### Maximum atomic spin moments of crystals that contain fluorine

Let's look at 8 crystals that contain fluorine. We use VASP with r2SCAN to calculate their maximum atomic spin moments, and the table sums them up. We take the crystal structures as relaxed beforehand with PBE+U, and compute everything here on top of them. We work out the mean atomic mass from the formula, so it isn't a result of the calculations.

```
crystal              mean atomic mass (u)  max. spin moment of an atom (μB)
SrVZnF7 (C2)                           34                              1.86
Sr2CoNi2F10 (C2/m)                     36                              2.75
CsCrCoF7 (Cmcm)                        38                              2.82
BaCrF5 (P2_12_12_1)                    41                              2.86
InFeAgF6 (P321)                        44                              3.73
RbMnCuF6 (P-1)                         35                              3.74
NaMnF3 (Pnma)                          27                              4.60
CsMnAlF6 (Imma)                        37                              4.63
```

If we plot maximum atomic spin moment against mean atomic mass for these crystals, we get no clear pattern. We get a mean maximum atomic spin moment of 4.32 μB for the 3 crystals that contain manganese and 2.80 μB for all the others.